Computed work function, density of states near the Fermi level, mean nearest-neighbour distance and surface energy of selected films with (001) faces

The following table summarises work function, density of states near the Fermi level, mean nearest-neighbour distance and surface energy for 11 films with (001) faces. The values were computed in GPAW at the PBE level.

```
crystal      crystal structure    film  work function (eV)  DOS within 0.2 eV of the Fermi level (states/eV per atom)  mean nearest-neighbour distance (Å)  surface energy (J/m²)
ZrSi2(001)                Cmcm   9.2 Å               4.298                                                      0.383                                 2.54                    1.5
Ga(001)                   Cmce   7.0 Å               4.120                                                      0.406                                 2.76                    0.4
Fe(001)                  Fd-3m   4.4 Å               4.015                                                      1.212                                 2.34                    2.6
Nb4N5(001)                I4/m   6.4 Å               3.109                                                      0.357                                 2.06                    1.2
Mg(001)                    fcc  11.3 Å               3.501                                                      0.520                                 3.15                    0.7
TiCoSi(001)               Pnma   3.4 Å               3.899                                                      1.177                                 2.35                    2.4
PdSi(001)                P2_13   9.8 Å               4.589                                                      0.380                                 2.50                    0.6
TiSiGe(001)               P2/c  12.1 Å               4.654                                                      0.593                                 2.55                    1.6
WB(001)                   Cmcm  10.9 Å               4.530                                                      0.581                                 2.07                    3.4
S(001)                    Cmmm   7.7 Å               4.719                                                      0.478                                 2.37                    0.0
MoGe(001)                P2_13  10.0 Å               4.216                                                      0.703                                 2.54                    1.7
```

A higher density of states near the Fermi level mostly goes with a higher surface energy. One departure from this is found for S(001) compared with Nb4N5(001). The density of states near the Fermi level is higher for S(001) (0.478 states/eV per atom against 0.357 states/eV per atom), but the surface energy is lower (0.0 J/m² against 1.2 J/m²). The density of states near the Fermi level is highest for Fe(001), with 1.212 states/eV per atom, and lowest for Nb4N5(001), with 0.357 states/eV per atom.